Below are the band gap, mean nearest-neighbour distance and density of 7 crystals of space group P2_1/c that contain oxygen, as calculated using PBE in SIESTA 5.4.2.

| crystal | band gap (eV) | mean nearest-neighbour distance (Å) | density (g/cm³) |
|---|---|---|---|
| NbWO4 | 0.000 | 2.03 | 8.78 |
| TiIrO4 | 0.000 | 1.96 | 7.76 |
| WO3 | 1.490 | 1.81 | 7.00 |
| BaSnO2 | 1.746 | 2.29 | 5.85 |
| ZrO2 | 3.540 | 2.10 | 5.64 |
| TiO2 | 2.304 | 1.92 | 4.44 |
| SrMgO4 | 2.425 | 1.77 | 3.88 |

Broadly, band gap and density move in opposite directions: where the band gap is larger, the density is usually lower. This does not hold for every pair. ZrO2 has the larger band gap (3.540 eV against 2.304 eV for TiO2), yet its density is higher: 5.64 g/cm³ against 4.44 g/cm³.